Densities of crystals that contain titanium

We calculated the densities of 15 crystals that contain titanium with PBEsol, using ABINIT 10.8.3. The table collects the results. The mean atomic mass is not a calculated result. It follows from the formula.

```json
[
  {"crystal": "TiPt (CsCl type)", "density (g/cm³)": 13.0, "mean atomic mass (u)": 121},
  {"crystal": "ZrTiPb2O6 (Amm2)", "density (g/cm³)": 8.0, "mean atomic mass (u)": 65},
  {"crystal": "Ba2TiPbO6 (P4mm)", "density (g/cm³)": 7.3, "mean atomic mass (u)": 63},
  {"crystal": "Ba2HfTiO6 (Fm-3m)", "density (g/cm³)": 7.4, "mean atomic mass (u)": 60},
  {"crystal": "TiSiPb2O6 (Fm-3m)", "density (g/cm³)": 8.8, "mean atomic mass (u)": 59},
  {"crystal": "BaTi2PbO6 (Fm-3m)", "density (g/cm³)": 7.2, "mean atomic mass (u)": 54},
  {"crystal": "Zr2TiSnS8 (C2/m)", "density (g/cm³)": 3.8, "mean atomic mass (u)": 50},
  {"crystal": "BaTi2SnO6 (Amm2)", "density (g/cm³)": 5.9, "mean atomic mass (u)": 45},
  {"crystal": "Ba2TiSiO6 (Fm-3m)", "density (g/cm³)": 6.4, "mean atomic mass (u)": 45},
  {"crystal": "BaSrTi2O6 (Pmm2)", "density (g/cm³)": 5.7, "mean atomic mass (u)": 42},
  {"crystal": "TiAl2Cu (P-6m2)", "density (g/cm³)": 4.7, "mean atomic mass (u)": 41},
  {"crystal": "Ca2HfTiO6 (P4/mmm)", "density (g/cm³)": 5.4, "mean atomic mass (u)": 40},
  {"crystal": "K2TiCl6 (Fm-3m)", "density (g/cm³)": 2.4, "mean atomic mass (u)": 38},
  {"crystal": "TiGeO4 (P-42_1m)", "density (g/cm³)": 5.2, "mean atomic mass (u)": 31},
  {"crystal": "MgTiO3 (P4mm)", "density (g/cm³)": 3.3, "mean atomic mass (u)": 24}
]
```

Crystals with a higher density mostly have a higher mean atomic mass too. Zr2TiSnS8 and BaSrTi2O6 are one counterexample. The density of BaSrTi2O6 (5.7 g/cm³) is higher than that of Zr2TiSnS8 (3.8 g/cm³), but the mean atomic mass of BaSrTi2O6 (42 u) is lower than that of Zr2TiSnS8 (50 u). Zr2TiSnS8 is less dense than BaSrTi2O6 despite its heavier atoms. The whole effect comes from the volume per atom, 22.04 Å³ for Zr2TiSnS8 and 12.23 Å³ for BaSrTi2O6, because density is mean atomic mass over that volume. A further exception is TiSiPb2O6 compared with Ba2TiPbO6. By density, TiSiPb2O6 comes out ahead with 8.8 g/cm³ against 7.3 g/cm³. Its mean atomic mass is nonetheless lower, 59 u against 63 u. The atoms of Ba2TiPbO6 are heavier, yet Ba2TiPbO6 is the less dense of the two. The reason is volume: each atom takes up 14.31 Å³ in Ba2TiPbO6, against 11.01 Å³ in TiSiPb2O6. Density is mean atomic mass over volume per atom, so the extra room outweighs the extra mass.